**Results for crystals of space group P4/nmm: bulk modulus and elastic constant C13**

We look at 12 crystals of space group P4/nmm in this table. The bulk modulus and elastic constant C13 were calculated with PBEsol, using VASP. Mean atomic mass comes straight from the chemical formula, not from the calculations.

```
crystal  mean atomic mass (u)  bulk modulus (GPa)  C13 (GPa)
NaCdSb                  85.72                  31         18
BaHI                    88.41                  29         20
CsMgSb                  92.99                  19         12
ZrTiSi                  55.73                 142         85
NaPbSb                 117.32                  22         18
MoO3                    35.99                 121         64
RbLiO                   36.14                  12          5
LaCuSb2                111.49                  74         60
TiCuW                   98.42                 197        130
YCuAs2                  75.57                 100         67
NaCuSe                  55.17                  46         30
ZrCuSn2                 98.05                 105         77
```

Compare the bulk modulus with the elastic constant C13. On the whole, a higher bulk modulus comes with a higher elastic constant C13. Compare NaCdSb with BaHI. The bulk modulus is 31 GPa for NaCdSb and 29 GPa for BaHI. By the tendency, you would expect the opposite of what we find: the elastic constant C13 of NaCdSb is lower, 18 GPa against 20 GPa.